Calculated volume per atom, band gap and density for crystals that contain lead

For each of 14 crystals that contain lead, the volume per atom, band gap and density were calculated with PBEsol, using Quantum ESPRESSO, and are entered in the table.

| crystal | structure | volume per atom (Å³) | band gap (eV) | density (g/cm³) |
|---|---|---|---|---|
| Pb4Sb2O | I4/mmm | 27.53 | 0.0 | 9.38 |
| CaPbSe2 | P4/mmm | 26.97 | 0.5 | 6.24 |
| SnPb4Se3S2 | R-3m | 26.86 | 0.0 | 7.72 |
| Pb5SeS4 | R-3m | 26.15 | 0.2 | 7.89 |
| SnPb4S5 | I4/mmm | 25.22 | 0.0 | 7.29 |
| AuHgPbAs2 | Cm | 23.63 | 0.0 | 10.61 |
| CdPbS2 | R-3m | 22.54 | 0.7 | 7.07 |
| Ti2SiPb | P-6m2 | 19.23 | 0.0 | 7.14 |
| Li4Au2SnPb | R3m | 17.30 | 0.0 | 8.97 |
| Hf4Ni4Si3Pb | P-43m | 16.61 | 0.6 | 10.33 |
| Ba4HfSnPb2O12 | I4/mmm | 14.91 | 0.6 | 8.09 |
| LiAgPbN2 | P-4m2 | 14.77 | 0.0 | 7.87 |
| HfAl2PbO6 | R32 | 10.40 | 2.4 | 8.55 |
| TiAl2PbO6 | P4/mmm | 9.96 | 0.5 | 6.75 |

AuHgPbAs2 has the highest density, at 10.61 g/cm³. CaPbSe2 has the lowest, at 6.24 g/cm³. Sorting by band gap does not put the density in any recognisable order.